This table brings together 17 films that contain aluminium and their density of states near the Fermi level and surface energy. The numbers come from PBE calculations run in FLEUR.

| crystal | crystal structure | film | DOS within 0.2 eV of the Fermi level (states/eV per atom) | surface energy (J/m²) |
|---|---|---|---|---|
| Al2PtIr(110) | P4/mmm | 8.2 Å | 0.51 | 1.817 |
| AlRu(110) | CsCl type | 17.0 Å | 0.90 | 2.270 |
| AlAg(11-20) | R-3m | 7.4 Å | 0.34 | 0.792 |
| Al2NiCu(110) | P4/mmm | 8.3 Å | 0.38 | 1.277 |
| NbAlRu2(110) | P4/mmm | 8.8 Å | 0.57 | 2.211 |
| Al2Mo(010) | Cmmm | 6.1 Å | 0.87 | 1.836 |
| Al2Cu(110) | Immm | 6.8 Å | 0.39 | 0.716 |
| TaAl(11-20) | R-3m | 5.8 Å | 0.81 | 1.821 |
| Al2CoRh(110) | P4/mmm | 8.3 Å | 0.55 | 1.974 |
| Al3Ni2(0001) | P-3m1 | 19.7 Å | 0.26 | 1.673 |
| TaAlRu2(110) | P4/mmm | 4.4 Å | 0.93 | 2.345 |
| AlFe(110) | CsCl type | 10.2 Å | 1.01 | 1.922 |
| AlRh(110) | CsCl type | 8.5 Å | 0.42 | 1.825 |
| AlNi(110) | CsCl type | 22.5 Å | 0.46 | 1.557 |
| AlCo2Si2(0001) | P-3m1 | 13.9 Å | 0.28 | 1.600 |
| YAlGe(100) | Cmcm | 8.1 Å | 0.45 | 1.133 |
| Al6Co(001) | C2/m | 12.7 Å | 0.44 | 0.939 |

If you sort the crystals by surface energy, the density of states near the Fermi level generally climbs along with it, if not at every single step. Not all crystals follow this pattern. The surface energy is higher for Al3Ni2(0001) (1.673 J/m²) than for Al6Co(001) (0.939 J/m²), whereas the density of states near the Fermi level of Al3Ni2(0001) (0.26 states/eV per atom) is lower than that of Al6Co(001) (0.44 states/eV per atom). Comparing AlRh(110) with AlNi(110) gives a further exception. Although AlRh(110) has the higher surface energy of the two (1.825 J/m² versus 1.557 J/m²), its density of states near the Fermi level is lower: 0.42 states/eV per atom for AlRh(110) and 0.46 states/eV per atom for AlNi(110). The mean density of states near the Fermi level is 0.80 states/eV per atom among the 3 crystals that contain ruthenium, compared with 0.51 states/eV per atom among the rest.